Here we give the band gap, volume per atom, density and birefringence of 6 crystals that contain oxygen. The values come from AM05 calculations in VASP.

| crystal | structure | band gap (eV) | volume per atom (Å³) | density (g/cm³) | birefringence, extraordinary less ordinary index |
|---|---|---|---|---|---|
| BaZrO3 | I4/mcm | 3.3 | 14.65 | 6.3 | 0.01 |
| BaSrZr2O6 | I-42m | 3.5 | 14.22 | 5.9 | 0.03 |
| HfGeO4 | I-4m2 | 3.0 | 12.36 | 7.1 | 0.01 |
| Be4S3O | P-43m | 2.4 | 12.13 | 2.5 | 0.00 |
| Be4SO3 | P-43m | 2.5 | 8.60 | 2.8 | 0.00 |
| BeO | P4_2/mnm | 7.2 | 7.18 | 2.9 | -0.01 |

Crystals with a larger volume per atom mostly have a higher birefringence as well. There are exceptions. BaSrZr2O6 and BaZrO3 are a counterexample. With 14.65 Å³ against 14.22 Å³, BaZrO3 has the larger volume per atom. But its birefringence is lower: 0.01, against 0.03 for BaSrZr2O6. Of the crystals here, 3 contain beryllium. For them the mean birefringence is 0.00, against 0.02 for the others. The birefringence is highest for BaSrZr2O6 (0.03) and lowest for BeO (-0.01).